## Surface energy and mean nearest-neighbour distance of films with (10-10) faces that contain phosphorus

The values in the table are computed ones: the surface energy and mean nearest-neighbour distance of 11 films with (10-10) faces that contain phosphorus, from PET-MAD-S 1.6 runs in UPET.

| crystal | crystal structure | film | surface energy (J/m²) | mean nearest-neighbour distance (Å) |
|---|---|---|---|---|
| B6As2PN3(10-10) | P31m | 4.5 Å | -0.2 | 1.611 |
| Ga6Sb3AsP2(10-10) | P31m | 18.7 Å | 0.5 | 2.443 |
| Ga3As2P(10-10) | P6_3mc | 3.4 Å | 0.5 | 2.352 |
| Ca3Ag3AsP2(10-10) | P-62m | 6.0 Å | 1.1 | 2.670 |
| BP(10-10) | wurtzite | 13.8 Å | 1.7 | 1.927 |
| InP(10-10) | wurtzite | 10.9 Å | 0.6 | 2.511 |
| AlP(10-10) | wurtzite | 6.7 Å | 0.9 | 2.293 |
| In6SbAs2P3(10-10) | P31m | 6.5 Å | 0.6 | 2.566 |
| Al6As5P(10-10) | P31m | 12.1 Å | 0.8 | 2.411 |
| MoP(10-10) | NiAs type | 11.0 Å | 1.6 | 2.400 |
| HfMoP(10-10) | P-62m | 5.9 Å | 2.4 | 2.543 |

In the mean nearest-neighbour distance column the two ends are Ca3Ag3AsP2(10-10) and B6As2PN3(10-10): Ca3Ag3AsP2(10-10) has the largest mean nearest-neighbour distance with 2.670 Å, and B6As2PN3(10-10) the smallest mean nearest-neighbour distance with 1.611 Å. In this table the mean nearest-neighbour distance and the surface energy show no clear relation to each other. The mean nearest-neighbour distance of InP(10-10) (2.511 Å) is very close to that of HfMoP(10-10) (2.543 Å), while the surface energy is clearly different: 0.6 J/m² for InP(10-10) and 2.4 J/m² for HfMoP(10-10).